**Calculated minimum direct gap and electron affinity for films that contain aluminium**

I ran PBEsol calculations in VASP for 16 films that contain aluminium, and the table gives the resulting minimum direct gap and electron affinity. Before these runs, the structures had already been relaxed with PBE.

| crystal | crystal structure | film | minimum direct gap (eV) | electron affinity (eV) |
|---|---|---|---|---|
| LaAl2BiO6(100) | I-42m | 10.7 Å | 2.6 | 3.640 |
| Al4N3F3(100) | C2 | 16.4 Å | 1.6 | 3.228 |
| InAlN2(11-20) | P3m1 | 10.0 Å | 1.0 | 4.383 |
| Sc2AlN3(10-10) | P-3m1 | 13.4 Å | 0.9 | 3.130 |
| ScAlO3(100) | C2/m | 12.5 Å | 4.3 | 2.407 |
| AlGaO3(100) | C2/m | 20.9 Å | 2.7 | 4.319 |
| Al2Ga3P5(11-20) | R3m | 7.8 Å | 1.6 | 4.284 |
| Al4C3(11-20) | R-3m | 8.4 Å | 1.2 | 3.859 |
| YAl3N4(100) | C2/m | 14.8 Å | 1.2 | 2.582 |
| AlIn4Sb3As2(11-20) | R3m | 9.0 Å | 0.7 | 4.045 |
| Al4SbAsP2(010) | Cm | 8.1 Å | 1.3 | 4.308 |
| YAl2InN4(11-20) | P3m1 | 8.5 Å | 1.3 | 3.136 |
| AlInP2(11-20) | R3m | 4.0 Å | 2.1 | 3.748 |
| Al2GaIn2P5(11-20) | R3m | 4.0 Å | 2.1 | 3.740 |
| Al3AsN2(100) | Imm2 | 4.9 Å | 1.2 | 4.195 |
| AlBiO3(11-20) | R3c | 5.4 Å | 2.4 | 2.744 |

In terms of electron affinity, InAlN2(11-20) was at the top with 4.383 eV and ScAlO3(100) at the bottom with 2.407 eV. In this table the electron affinity and the minimum direct gap showed no clear relation.

A close pair in electron affinity was InAlN2(11-20) and AlGaO3(100), at 4.383 eV and 4.319 eV. Their minimum direct gap was not close at all: 1.0 eV and 2.7 eV. I split the table into the 3 crystals that contain arsenic and the remainder. The mean electron affinity was 4.183 eV for the first group and 3.477 eV for the second.